# Table of ionisation energy and minimum direct gap for films with (001) faces

Calculations with HSE06@PBE in GPAW gave the ionisation energy and minimum direct gap shown here. The table contains 13 films with (001) faces. The crystal structures had been relaxed with LDA before these calculations.

| crystal | crystal structure | film | ionisation energy (eV) | minimum direct gap (eV) |
|---|---|---|---|---|
| PdPtSe2S2(001) | P2_1/c | 8.4 Å | 5.2 | 0.801 |
| AlGaInN3(001) | P2_1 | 14.6 Å | 6.9 | 2.947 |
| TaNO(001) | P2_1/c | 7.6 Å | 7.6 | 3.162 |
| AlGaO3(001) | C2/m | 11.0 Å | 8.1 | 3.495 |
| Si5Se2O8(001) | – | 9 Å, Se at the surface | 7.2 | 3.525 |
| ZrSO(001) | P2_13 | 5.6 Å | 6.0 | 3.713 |
| HfO2(001) | rutile | 4.8 Å | 5.9 | 4.092 |
| Ba2SnO4(001) | I4/mmm | 13.2 Å | 5.0 | 4.149 |
| Si5S2O8(001) | – | 9 Å, S at the surface | 7.9 | 4.260 |
| CaO(001) | rock salt | 14.2 Å | 5.3 | 4.332 |
| ZrHfO4(001) | P2_1/c | 8.0 Å | 7.5 | 5.170 |
| SiO2(001) | P4_12_12 | 5.2 Å | 9.0 | 5.350 |
| RbF(001) | rock salt | 16.4 Å | 7.4 | 6.930 |

These data show no clear dependence of the ionisation energy on the minimum direct gap. Among these crystals, the minimum direct gap is largest for RbF(001) (6.930 eV). It is smallest for PdPtSe2S2(001) (0.801 eV). For the 3 crystals that contain sulfur, the minimum direct gap averages 2.925 eV. For all others it averages 4.315 eV. Si5S2O8(001) and CaO(001) agree closely in minimum direct gap, with 4.260 eV and 4.332 eV. They differ clearly in ionisation energy, with 7.9 eV and 5.3 eV.